### Table of net spin moment per atom and work function for films that contain iron

This table lists net spin moment per atom and work function for 8 films that contain iron. All values were calculated with r2SCAN in the unnamed plane-wave code. The structures used here come from an earlier relaxation with PBEsol.

| crystal | crystal structure | film | net moment per atom (μB) | work function (eV) |
|---|---|---|---|---|
| Sr3Fe2O5(010) | Immm | 7.6 Å | 0.7 | 1.7 |
| MnFe2(10-10) | P-3m1 | 6.8 Å | 2.4 | 4.0 |
| Fe2B(101) | I4/mcm | 6.4 Å | 1.6 | 4.2 |
| FeSn(10-10) | P6/mmm | 16.5 Å | 1.2 | 4.3 |
| Fe2Ni(010) | Immm | 8.4 Å | 2.2 | 4.3 |
| Fe3CoNiPd(010) | Cm | 3.6 Å | 2.1 | 4.6 |
| FeNi(110) | P4/mmm | 5.2 Å | 1.9 | 4.7 |
| FeCo2Ni3(110) | P4mm | 3.5 Å | 1.6 | 4.7 |

The net spin moments per atom and the work functions in this table are not clearly related.